Crystals that contain iron: Poisson's ratio and formation energy

The table lists the Poisson's ratio and formation energy of 11 crystals that contain iron. All values were calculated with MACE-MPA-0 in MACE 0.3.16.

```
crystal	structure	Poisson's ratio	formation energy (eV/atom)
Sc3InFe2S8	R-3m	0.370	-1.14
FeN	rock salt	0.246	0.21
Fe6Ni2As3P	Pm	0.357	-0.20
Fe2CoNi	I-4m2	0.389	0.02
FeNi2Pt	Pmmm	0.325	-0.10
AlGaFe2Co4	P4/mmm	0.303	-0.29
Nb8FeCoSi2	P422	0.310	-0.35
GaFe2P	P2_1	0.279	-0.28
Mn2FeCo	Pmm2	0.289	0.01
Fe2TeSeS2	Pm	0.228	-0.30
FeNi2	Pmmm	0.297	-0.05
```

The formation energy ranges from -1.14 eV/atom for Sc3InFe2S8 to 0.21 eV/atom for FeN. Sorting these crystals by Poisson's ratio gives no clear pattern in the formation energy.